The shear modulus, Debye temperature, Poisson's ratio and mean nearest-neighbour distance of 10 crystals that contain cadmium are given below. These values come from calculations with SevenNet-0 in SevenNet.

<table>
<tr><th>crystal</th><th>shear modulus (GPa)</th><th>elastic Debye temperature (K)</th><th>Poisson's ratio</th><th>mean nearest-neighbour distance (Å)</th></tr>
<tr><td>Cd2SiGeN4 (Pc)</td><td>68.8</td><td>474.85</td><td>0.3064</td><td>1.9202</td></tr>
<tr><td>HfCdSi2O7 (C2)</td><td>55.5</td><td>455.66</td><td>0.3327</td><td>1.7312</td></tr>
<tr><td>Mg3CdO4 (Cm)</td><td>36.4</td><td>432.11</td><td>0.3463</td><td>2.0185</td></tr>
<tr><td>CdSi2PbO7 (C2)</td><td>44.4</td><td>397.93</td><td>0.3326</td><td>1.7457</td></tr>
<tr><td>HfCd2SiN4 (Pc)</td><td>49.1</td><td>361.46</td><td>0.3334</td><td>1.9650</td></tr>
<tr><td>CaZn2CdO4 (Pm)</td><td>21.6</td><td>286.76</td><td>0.3784</td><td>2.0596</td></tr>
<tr><td>MnCdSeS (Cm)</td><td>11.8</td><td>184.63</td><td>0.3873</td><td>2.5087</td></tr>
<tr><td>Zn2Cd2TeSe3 (P3m1)</td><td>14.2</td><td>180.16</td><td>0.3572</td><td>2.5805</td></tr>
<tr><td>CdSe (zinc blende)</td><td>12.9</td><td>168.42</td><td>0.3692</td><td>2.6899</td></tr>
<tr><td>CsCdI3 (cubic perovskite)</td><td>8.4</td><td>126.06</td><td>0.3186</td><td>3.2707</td></tr>
</table>

The mean nearest-neighbour distance ranges from 1.7312 Å for HfCdSi2O7 to 3.2707 Å for CsCdI3. So CsCdI3 has the largest value, and HfCdSi2O7 has the smallest. A tendency appears when we sort by the mean nearest-neighbour distance. As the mean nearest-neighbour distance becomes larger, the Debye temperature mostly becomes lower. An example against the trend is Cd2SiGeN4 compared with HfCdSi2O7. With 1.9202 Å against 1.7312 Å, Cd2SiGeN4 has the larger mean nearest-neighbour distance. Its Debye temperature, however, is higher: 474.85 K against 455.66 K.